## Results for crystals of space group P-62m that contain cobalt: mean nearest-neighbour distance, lattice parameter c and density

Listed below are the mean nearest-neighbour distance, lattice parameter c and density of 10 crystals of space group P-62m that contain cobalt. All values were calculated at the PBEsol level, with the unnamed code used throughout.

\begin{tabular}{lrrr}
\hline
crystal & mean nearest-neighbour distance (Å) & c (Å) & density (g/cm³) \\
\hline
Fe5Co & 2.3795 & 3.8472 & 9.5 \\
TiCoSi & 2.3898 & 3.6822 & 5.9 \\
TiCoGe & 2.4376 & 3.7197 & 7.5 \\
FeCo5 & 2.4519 & 4.0098 & 9.2 \\
CoRu2 & 2.5551 & 4.1302 & 11.8 \\
ThCoSn & 2.8074 & 4.0318 & 11.1 \\
CoSb6S2 & 2.8178 & 3.7650 & 7.0 \\
CoSb6Se2 & 2.8452 & 3.8033 & 7.4 \\
ThCoPb & 2.8517 & 4.0231 & 13.0 \\
CoSb6Te2 & 2.8860 & 3.8744 & 7.5 \\
\hline
\end{tabular}

The lattice parameter c ranges from 3.6822 Å for TiCoSi to 4.1302 Å for CoRu2. Where the lattice parameter c is larger, the density is mostly higher too. Not every pair fits. For CoSb6Se2 the lattice parameter c is 3.8033 Å and the density is 7.4 g/cm³. For TiCoGe they are 3.7197 Å and 7.5 g/cm³. The density of CoSb6Se2 is lower, although its lattice parameter c is larger. For FeCo5 and ThCoPb, the lattice parameter c is nearly identical (4.0098 Å and 4.0231 Å), but the density differs markedly (9.2 g/cm³ and 13.0 g/cm³).